## Crystals of three elements: calculated effective electron mass, effective hole mass and minimum direct gap

Below are 15 crystals of three elements. Their effective electron mass, effective hole mass and minimum direct gap come from TPSS calculations carried out in VASP. The geometries come from an earlier relaxation with PBEsol. The mean atomic mass needs no calculation beyond the formula itself.

| crystal | structure | electron mass (mₑ) | hole mass (mₑ) | minimum direct gap (eV) | mean atomic mass (u) |
|---|---|---|---|---|---|
| MgMoO4 | I4_1/amd | 1.6 | 3.8 | 3.799 | 31 |
| Ti3SnO8 | R-3 | 1.3 | 0.8 | 1.987 | 33 |
| Mg3Sn2O5 | I4/mmm | 0.3 | 0.9 | 1.323 | 39 |
| Zr3SnO8 | R-3 | 0.9 | 3.2 | 3.820 | 43 |
| Al3As2P | P3m1 | 0.3 | 0.3 | 2.453 | 44 |
| MgWO4 | I4_1/amd | 1.7 | 3.1 | 4.507 | 45 |
| Zn3CdO4 | P-43m | 0.1 | 0.2 | 0.335 | 47 |
| Zn3CdO4 | Amm2 | 0.1 | 0.3 | 0.406 | 47 |
| Ca4As2O | I4/mmm | 0.3 | 0.4 | 1.482 | 47 |
| SnTeO4 | Cmmm | 0.4 | 0.6 | 1.859 | 52 |
| LaSb3O8 | Cm | 1.4 | 2.1 | 2.437 | 53 |
| CdZnS2 | P3m1 | 0.2 | 0.4 | 1.645 | 60 |
| MgZn2Se3 | I-4m2 | 0.1 | 0.3 | 1.904 | 65 |
| AgSbO2 | C2/m | 0.7 | 1.0 | 1.856 | 65 |
| ZnCdSe2 | P3m1 | 0.1 | 0.3 | 0.977 | 84 |

A larger effective hole mass tends to go with a larger effective electron mass in this table. The tendency does not hold for Mg3Sn2O5 and SnTeO4. Although Mg3Sn2O5 has the larger effective hole mass, 0.9 mₑ compared with 0.6 mₑ, its effective electron mass of 0.3 mₑ is smaller than the 0.4 mₑ of SnTeO4. A mean effective hole mass of 0.3 mₑ holds for the 5 crystals that contain zinc, against 1.6 mₑ for the rest.